## Formation energy and Debye temperature of crystals of space group Cm

The table holds 19 crystals of space group Cm with their formation energy and Debye temperature, all calculated with MACE-MPA-0 using MACE 0.3.16.

```
crystal       formation energy (eV/atom)  elastic Debye temperature (K)
Zr2HfTi3N6                       -1.7385                            630
Li3Al2GaO6                       -2.4030                            565
ScAl2InO6                        -2.7835                            527
Y2TaAsO8                         -2.8343                            480
Al4AsP3                          -0.5953                            478
Sc2TiSnO7                        -3.0045                            468
Ta3W3C5                          -0.3251                            442
TaNbC2                           -0.2280                            419
LuGa2InO6                        -2.3113                            406
Mg2Zn5CdO8                       -1.8064                            379
Al8In2As5P5                      -0.4800                            376
HfTa3NbC5                        -0.2458                            348
Al5Ga3As7P                       -0.4487                            347
LaBi3O8                          -1.6190                            283
Si3Ge9Sn4                         0.0664                            265
AlGa3GeSb2Te                     -0.1647                            238
Cu2HgSiTe3Se                     -0.1780                            195
Zn2CdHg3Te6                      -0.3307                            156
Tl3AsSe2S                        -0.3235                             76
```

Of all rows, Si3Ge9Sn4 shows the highest formation energy, at 0.0664 eV/atom. The lowest formation energy belongs to Sc2TiSnO7, at -3.0045 eV/atom. On the whole the formation energy falls as the Debye temperature rises, with some exceptions.

I note TaNbC2 as an exception. Against LaBi3O8, it has the higher Debye temperature (419 K against 283 K), while its formation energy is higher (-0.2280 eV/atom against -1.6190 eV/atom). The Debye temperature hardly separates Mg2Zn5CdO8 from Al8In2As5P5 (379 K against 376 K), while the formation energy does: -1.8064 eV/atom against -0.4800 eV/atom. Taking only the 7 crystals that contain oxygen, I get a mean formation energy of -2.3946 eV/atom. The others give -0.4160 eV/atom.